**Ionisation energy, electron affinity and band gap for a set of films with (11-20) faces**

I ran r2SCAN calculations in the unnamed code for 6 films with (11-20) faces. The table gives the resulting ionisation energy, electron affinity and band gap for each of them.

```
crystal,crystal structure,film,ionisation energy (eV),electron affinity (eV),band gap (eV)
Li2SnN2(11-20),P-3m1,8.1 Å,4.4,3.50,0.9
Si(11-20),P6_3/mmc,"11.5 Å, H-capped",4.8,3.39,1.4
MgZn4S5(11-20),R3m,5.8 Å,6.3,3.10,3.2
MgZn2Cd2Te5(11-20),R3m,4.5 Å,5.7,3.03,2.7
BaAgBi(11-20),P6_3/mmc,9.8 Å,3.6,3.02,0.6
SiGe(11-20),P-6m2,"5.9 Å, H-capped",5.2,3.02,2.2
```

The largest band gap in the table belongs to MgZn4S5(11-20) (3.2 eV), the smallest to BaAgBi(11-20) (0.6 eV). I can sort the table by band gap or by ionisation energy and get the same sequence of crystals either way.